Table: maximum shift of a host atom, outward shift of the neighbours and defect formation energy of point defects in crystals that contain phosphorus

Below are maximum shift of a host atom, outward shift of the neighbours and defect formation energy of 14 point defects in crystals that contain phosphorus. All values come from SevenNet-0+D3(BJ) calculations run in SevenNet 0.13.0.

\begin{tabular}{lrrrrr}
\hline
crystal & crystal structure & defect & max. shift of a host atom (Å) & mean outward shift of neighbours (Å) & defect formation energy (eV) \\
\hline
AlGaAsP & R3m & As-on-Al antisite, cell of 28 atoms & 0.1 & 0.042 & 1.5 \\
In2AsP & Pm & As-on-In antisite (site 6 of 6), cell of 24 atoms & 0.1 & -0.101 & 0.9 \\
Al2Ga4InP7 & R3m & Ga-on-P antisite (site 4 of 7), cell of 42 atoms & 0.2 & 0.103 & 1.7 \\
AlGa5As4P2 & Pm & Al-on-P antisite (next to 1 Al and 3 Ga), cell of 24 atoms & 0.2 & 0.144 & 2.2 \\
Al2SbP & R3m & Sb-on-Al antisite (next to 3 P and 1 Sb), cell of 28 atoms & 0.3 & 0.242 & 1.3 \\
Al5SbAs3P & Cm & Al vacancy (next to 2 As and 2 P), cell of 29 atoms & 0.3 & -0.243 & 2.7 \\
Al2PN & R3m & N vacancy, cell of 27 atoms & 0.3 & -0.032 & 4.0 \\
Ga3In2P3S3 & Pmm2 & Ga vacancy (next to 4 P), cell of 32 atoms & 0.3 & -0.315 & 2.6 \\
Al2GaP3 & P3m1 & Al vacancy (site 1 of 2), cell of 23 atoms & 0.4 & -0.307 & 3.4 \\
Al5GaAs3P3 & P3m1 & Al vacancy (site 2 of 5), cell of 47 atoms & 0.4 & -0.279 & 3.1 \\
Al5GaP6 & C222 & P vacancy (next to 3 Al and 1 Ga), cell of 23 atoms & 0.5 & -0.325 & 3.5 \\
In3As2P & I-4m2 & As vacancy, −1.5\% biaxial strain in the (001) plane, cell of 29 atoms & 0.6 & -0.535 & 1.3 \\
Al5As3P2 & R3m & P vacancy (site 1 of 2), cell of 39 atoms & 0.8 & -0.326 & 3.7 \\
SiP2 & Pbam & Si vacancy (site 2 of 2), cell of 47 atoms & 2.1 & -0.591 & 0.9 \\
\hline
\end{tabular}

As a rule, though not without exceptions, a crystal with a larger outward shift of the neighbours has a smaller maximum shift of a host atom. The comparison between the Sb-on-Al antisite in Al2SbP and the As-on-In antisite in In2AsP breaks the pattern. The outward shift of the neighbours is 0.242 Å for the Sb-on-Al antisite in Al2SbP and −0.101 Å for the As-on-In antisite in In2AsP, but the maximum shift of a host atom of the Sb-on-Al antisite in Al2SbP, 0.3 Å, is larger than the 0.1 Å found for the As-on-In antisite in In2AsP.

The outward shift of the neighbours is largest for the Sb-on-Al antisite in Al2SbP and smallest for the Si vacancy in SiP2, at 0.242 Å and −0.591 Å. Mean outward shift of the neighbours: −0.098 Å for the 10 crystals that contain aluminium, −0.386 Å for the rest.

All defects are taken as neutral. Energies refer to exchange of atoms with the pure elements.